Each row of the table is one of 8 crystals that contain titanium, and the columns give the density, mean nearest-neighbour distance and density of states near the Fermi level. These numbers were not measured but calculated, with PBEsol in VASP.

| crystal | density (g/cm³) | mean nearest-neighbour distance (Å) | DOS within 0.2 eV of the Fermi level (states/eV per atom) |
|---|---|---|---|
| Ti2NiSi6 (Immm) | 4.0 | 2.4479 | 0.573 |
| TiAl3Ni2 (P4/mmm) | 5.2 | 2.5298 | 0.558 |
| Ti3VC2N2 (R3m) | 5.5 | 2.0925 | 0.402 |
| Zr2TiWSi4 (Pm) | 7.0 | 2.5184 | 0.535 |
| TiTaSi2 (Immm) | 8.0 | 2.5614 | 0.480 |
| Zr2HfTiN4 (P2/m) | 8.7 | 2.2064 | 0.377 |
| TiV2W (Heusler) | 9.7 | 2.6504 | 1.679 |
| Ti4Au3Ir (P4/mmm) | 12.5 | 2.7208 | 1.415 |

The mean nearest-neighbour distance spans a range from 2.0925 Å for Ti3VC2N2 up to 2.7208 Å for Ti4Au3Ir. These are the smallest and largest values in the table. There is a tendency in the table: where the mean nearest-neighbour distance is larger, the density of states near the Fermi level is usually higher as well. It is a tendency, not a strict law, so some crystals may not follow it. We can see an exception when we compare TiTaSi2 with Ti2NiSi6. TiTaSi2 has the larger mean nearest-neighbour distance (2.5614 Å against 2.4479 Å), and yet its density of states near the Fermi level of 0.480 states/eV per atom is lower than the 0.573 states/eV per atom of Ti2NiSi6.